Using VASP 6.6.1 at the r2SCAN level, we calculated the maximum atomic spin moment and change in volume per atom of 6 point defects in crystals that contain cobalt. The results are tabulated below.

| crystal | crystal structure | defect | max. spin moment of an atom (μB) | change in volume (%) |
|---|---|---|---|---|
| Co3S4 | Fd-3m | Fe-doped, cell of 28 atoms | 2.148 | 7.325 |
| Co3Si | P6_3/mmc | Ga-doped, cell of 24 atoms | 1.410 | 5.468 |
| Co | P6_3/mmc | 25% Fe | 2.761 | 2.996 |
| CoPdO2 | R-3m | 14.3% Fe | 3.522 | -0.297 |
| MgCr4CoO8 | F-43m | 6.25% N | 2.909 | -0.492 |
| SrCo2As2 | I4/mmm | 25% Si | 0.755 | -3.003 |

The maximum atomic spin moment ranges from 0.755 μB for SrCo2As2 with 25% Si to 3.522 μB for CoPdO2 with 14.3% Fe. Sorting by change in volume per atom does not bring the maximum atomic spin moment into any recognisable order.